Results for crystals that contain arsenic: band gaps

For 10 crystals that contain arsenic, the band gaps were calculated with PBEsol using ABINIT, and the table gives the results. All calculations use structures previously relaxed with LDA. No calculation enters the mean atomic mass, which the formula alone fixes.

```
crystal              band gap (eV)  mean atomic mass (u)
Al2Ga3As2P3 (R3m)            1.151                 50.59
AlAs (Pa-3)                  0.392                 50.95
Ga5AsP4 (R3m)                1.214                 54.74
AlGaIn2As2P2 (Pmm2)          0.769                 67.27
GaAs (Pa-3)                  0.000                 72.32
In3AsP2 (P3m1)               0.295                 80.22
InAs (Pa-3)                  0.000                 94.87
SrPtAs (P6_3/mmc)            0.000                119.21
BaSrPt2As2 (P-3m1)           0.000                127.49
BaPtAs (P6_3/mmc)            0.000                135.78
```

As the band gap increases, the mean atomic mass mostly decreases. Compare Ga5AsP4 with Al2Ga3As2P3: the band gap is 1.214 eV against 1.151 eV, while the mean atomic mass is 54.74 u against 50.59 u, so Ga5AsP4 has the higher mean atomic mass despite the larger band gap. For the rest of the table the mean band gap is 0.065 eV, compared with 0.857 eV for the 4 crystals that contain phosphorus. Measured band gaps are usually larger than those from PBEsol. Some of these crystals exist only on paper, and calculations of this kind do not show which can be made.